Using CP2K 2026.2 with optB88-vdW, the effective hole masses were calculated for 7 crystals that contain carbon, and the table below gives the values. Structural relaxation had already been done with r2SCAN, and the calculations use those structures. Unlike the other columns, the mean atomic mass is not calculated but follows directly from the formula.

| crystal | hole mass (mₑ) | mean atomic mass (u) |
|---|---|---|
| ZrSiC2 (P6_3mc) | 0.66 | 36 |
| Na2PdC2 (P-3m1) | 0.78 | 35 |
| Si7SnC8 (Cm) | 0.72 | 26 |
| TiSiC2 (P6_3mc) | 1.68 | 25 |
| GeC3O8 (C2) | 2.07 | 20 |
| NaCNO (R3m) | 2.39 | 16 |
| NaLi2C3 (Imm2) | 2.72 | 12 |

Of all the entries, NaLi2C3 reaches the largest effective hole mass and ZrSiC2 the smallest effective hole mass, at 2.72 mₑ and 0.66 mₑ respectively. In most cases, a crystal with a higher mean atomic mass has a smaller effective hole mass. Compared with Si7SnC8, Na2PdC2 has the higher mean atomic mass (35 u against 26 u). Even so, its effective hole mass is larger: 0.78 mₑ against 0.72 mₑ. Taken on their own, the 3 crystals that contain silicon give a mean effective hole mass of 1.02 mₑ, against 1.99 mₑ for the rest.